Data on effective hole mass, density, effective electron mass and mean nearest-neighbour distance for crystals of space group R3m

The table below holds the effective hole mass, density, effective electron mass and mean nearest-neighbour distance of 7 crystals of space group R3m, obtained from PBE+D3(BJ) calculations performed in VASP 6.6.1.

```
crystal	hole mass (mₑ)	density (g/cm³)	electron mass (mₑ)	mean nearest-neighbour distance (Å)
InSb3S6	0.7	4.810	0.225	2.67
Sc3InSe3S3	0.6	4.298	0.583	2.59
SiPbN2	0.6	7.271	0.400	1.89
BeGeS3	0.6	3.179	0.348	2.24
ScSb3Te2Se4	0.3	6.010	0.386	2.85
Ga4TeSeS2	0.3	4.732	0.143	2.44
Sc4Sb3AsTe4Se8	0.2	5.689	0.441	2.74
```

No consistent trend connects the effective electron mass with the density here. Among these crystals, the effective electron mass of Sc3InSe3S3 is largest, at 0.583 mₑ. That of Ga4TeSeS2 is smallest, at 0.143 mₑ. The calculations leave open whether every crystal listed can be made. A number of them have not been realised outside computation.